A survey of mean nearest-neighbour distance, lattice parameter c and lattice parameter b in crystals of space group C222 that contain silicon

Here we compare 9 crystals of space group C222 that contain silicon in terms of their mean nearest-neighbour distance, lattice parameter c and lattice parameter b. The values were computed with LDA, using SIESTA 5.4.2.

```
crystal,mean nearest-neighbour distance (Å),c (Å),b (Å)
Hf2TiSi6,2.5912,6.68,8.37
TiNb2Si6,2.5462,6.53,8.18
TiTa2Si6,2.5395,6.52,8.16
TiV2Si6,2.4755,6.35,7.87
Ti3NbSi8,2.5143,4.75,8.49
Ti3TaSi8,2.5112,4.74,8.48
Ti3MoSi8,2.4979,4.69,8.46
Ti3VSi8,2.4798,4.68,8.40
Ti2VMoSi8,2.4768,4.63,8.42
```

Of the crystals in the table, Hf2TiSi6 has the largest lattice parameter c, at 6.68 Å, and Ti2VMoSi8 the smallest, at 4.63 Å. There is a general tendency for the mean nearest-neighbour distance to be larger where the lattice parameter c is larger.

Compare TiV2Si6 with Ti3MoSi8. Although TiV2Si6 has the larger lattice parameter c (6.35 Å versus 4.69 Å), its mean nearest-neighbour distance of 2.4755 Å is smaller than that of Ti3MoSi8, which is 2.4979 Å. No simple group trend appears in Ti3VSi8 4.68 Å, Ti3NbSi8 4.75 Å, Ti3TaSi8 4.74 Å: as one element moves down its group, the lattice parameter c does not change monotonically.